## Crystals of three elements and their calculated band gaps

Table 1 gives calculated values of band gaps for 10 crystals of three elements. The calculations used DD-PBE0 and were run in VASP. The atomic positions and cell shapes had been optimised with PBEsol in advance. The mean atomic mass is included for reference. It is obtained from the formula rather than computed.

\begin{tabular}{lrr}
\hline
crystal & mean atomic mass (u) & band gap (eV) \\
\hline
ZnSiO3 (R-3) & 28.3 & 6.8 \\
Si3SnO8 (Cmmm) & 27.6 & 6.3 \\
LiNbO3 (R3c) & 29.6 & 5.1 \\
MgVO3 (Cmcm) & 24.6 & 5.0 \\
GaBN2 (P3m1) & 27.1 & 4.9 \\
ZnGeO3 (R-3) & 37.2 & 4.8 \\
KNbO3 (R3m) & 36.0 & 3.6 \\
MgHgS2 (R-3m) & 72.3 & 2.7 \\
KTlO (C2/m) & 86.5 & 2.2 \\
InBN2 (P3m1) & 38.4 & 1.7 \\
\hline
\end{tabular}

Of the crystals listed, ZnSiO3 has the largest band gap, at 6.8 eV. The smallest band gap belongs to InBN2, at 1.7 eV. Crystals with a larger band gap tend to have a lower mean atomic mass. ZnSiO3 runs against this tendency when compared with MgVO3. Its band gap is larger, with 6.8 eV as opposed to 5.0 eV. Its mean atomic mass, however, is higher, with 28.3 u as opposed to 24.6 u. LiNbO3 likewise breaks the pattern relative to GaBN2. It has the larger band gap of the two, 5.1 eV compared with 4.9 eV. Its mean atomic mass is nonetheless higher, 29.6 u compared with 27.1 u. The mean band gap is 4.8 eV over the 7 crystals that contain oxygen. Over all other crystals it is 3.1 eV.